**Comparison of crystals that contain germanium by volume per atom, minimum optical phonon frequency and formation energy**

Runs with SevenNet-l3i5 in SevenNet give the volume per atom, minimum optical phonon frequency and formation energy of 11 crystals that contain germanium shown below.

\begin{tabular}{lrrrr}
\hline
crystal & structure & volume per atom (Å³) & min. optical phonon at Γ (cm⁻¹) & formation energy (eV/atom) \\
\hline
CdCu2GeTe4 & Ama2 & 29.460 & 34 & -0.181 \\
Ge3Sn & P3m1 & 26.480 & 37 & 0.025 \\
Na6GeO & P-6m2 & 22.175 & -205 & -0.275 \\
SiGeS2O2 & C2 & 19.644 & 61 & -1.282 \\
Si4Ge3SnC2 & Cm & 17.638 & 70 & 0.181 \\
NiRuGe4 & R-3m & 16.198 & 27 & -0.202 \\
Si2GeSnC2 & P3m1 & 15.581 & 62 & 0.348 \\
Nb2V2SiGe & P4mm & 15.230 & 102 & -0.555 \\
NbWSi2Ge2 & C2/m & 14.991 & 123 & -0.230 \\
CoNi3Si2Ge2 & Pm & 12.765 & 121 & -0.411 \\
ZrGeO4 & Cmmm & 11.540 & 139 & -2.384 \\
\hline
\end{tabular}

Of all entries, ZrGeO4 shows the smallest volume per atom, 11.540 Å³, and CdCu2GeTe4 the largest volume per atom, 29.460 Å³. As a rule, where the minimum optical phonon frequency is higher, the volume per atom is smaller. Compare CdCu2GeTe4 with Na6GeO: the minimum optical phonon frequency of CdCu2GeTe4 is higher at 34 cm⁻¹ (against -205 cm⁻¹), but its volume per atom of 29.460 Å³ is larger than the 22.175 Å³ of Na6GeO. Another case: Ge3Sn shows a higher minimum optical phonon frequency than NiRuGe4 does (37 cm⁻¹ and 27 cm⁻¹), and still its volume per atom, at 26.480 Å³, is larger than the 16.198 Å³ of NiRuGe4. Splitting the table gives a mean volume per atom of 15.975 Å³ for the 6 crystals that contain silicon and 21.171 Å³ for the rest. A negative value in the table stands for an imaginary frequency. Any imaginary frequency shows that the structure is not stable in this form.